Results for films that contain phosphorus: work function and surface energy

Below are 7 films that contain phosphorus with their work function and surface energy, each calculated with r2SCAN using VASP 6.6.1.

| crystal | crystal structure | film | work function (eV) | surface energy (J/m²) |
|---|---|---|---|---|
| TaAsP(010) | C2/m | 8.3 Å | 4.7 | 1.9 |
| Na3P(10-10) | P6_3/mmc | 8.5 Å | 3.0 | 0.9 |
| MoP(11-20) | WC type | 8.0 Å | 4.5 | 2.6 |
| RuP3(001) | P-1 | 10.9 Å | 5.2 | 1.9 |
| SrPdP(11-20) | P6_3/mmc | 8.2 Å | 3.5 | 1.1 |
| SrSnP(100) | P4/nmm | 8.6 Å | 3.3 | 0.8 |
| NiP2(001) | C2/c | 7.3 Å | 5.2 | 1.8 |

The work function and the surface energy tend to move in the same direction here, so crystals with a larger work function generally have a higher surface energy. One exception is NiP2(001), with a work function of 5.2 eV and a surface energy of 1.8 J/m², compared with MoP(11-20), with a work function of 4.5 eV and a surface energy of 2.6 J/m². Its work function is larger, but its surface energy is lower. In this table, MoP(11-20) has the highest surface energy, at 2.6 J/m², and SrSnP(100) the lowest, at 0.8 J/m².